### Crystals of space group Cmmm: mean nearest-neighbour distance, formation energy and density

We calculated the mean nearest-neighbour distance, formation energy and density of 12 crystals of space group Cmmm. The method was LDA, and the program was SIESTA. The column for mean atomic mass needs no calculation. The formula of each crystal determines it. With LDA, calculated volumes are usually a little too small. This makes the densities slightly too high.

\begin{tabular}{lrrrr}
\hline
crystal & mean nearest-neighbour distance (Å) & mean atomic mass (u) & formation energy (eV/atom) & density (g/cm³) \\
\hline
CuPH4 & 1.7526 & 16 & 0.2708 & 3.5 \\
TiAl2W & 2.7086 & 71 & -0.2199 & 7.9 \\
AlCo2Mo & 2.5093 & 60 & -0.2276 & 8.4 \\
Al7Ir & 2.7141 & 48 & -0.2396 & 5.4 \\
YIn3N4 & 2.3148 & 61 & -0.7335 & 7.9 \\
Ir3O8 & 1.8827 & 64 & -0.8765 & 9.7 \\
VFeO4 & 1.8521 & 28 & -2.3042 & 5.3 \\
ReW2O9 & 1.8681 & 58 & -2.3779 & 7.3 \\
TaPO4 & 1.7574 & 46 & -2.5193 & 8.2 \\
VPO4 & 1.7341 & 24 & -2.5324 & 4.8 \\
NbPO4 & 1.7571 & 31 & -2.5427 & 5.6 \\
Nb3WO8 & 1.9855 & 49 & -2.8212 & 7.2 \\
\hline
\end{tabular}

The mean atomic mass generally increases with the mean nearest-neighbour distance. This holds for most, though not necessarily all, of the crystals. Compare Al7Ir with Ir3O8. The mean nearest-neighbour distance is 2.7141 Å for Al7Ir and 1.8827 Å for Ir3O8. The mean atomic mass, however, is 48 u for Al7Ir and 64 u for Ir3O8, so that of Al7Ir is lower. Of all crystals listed, Al7Ir has the largest mean nearest-neighbour distance (2.7141 Å). VPO4 has the smallest mean nearest-neighbour distance (1.7341 Å). In the series VPO4 1.7341 Å, NbPO4 1.7571 Å, TaPO4 1.7574 Å, one element moves down its group. The mean nearest-neighbour distance rises at each step.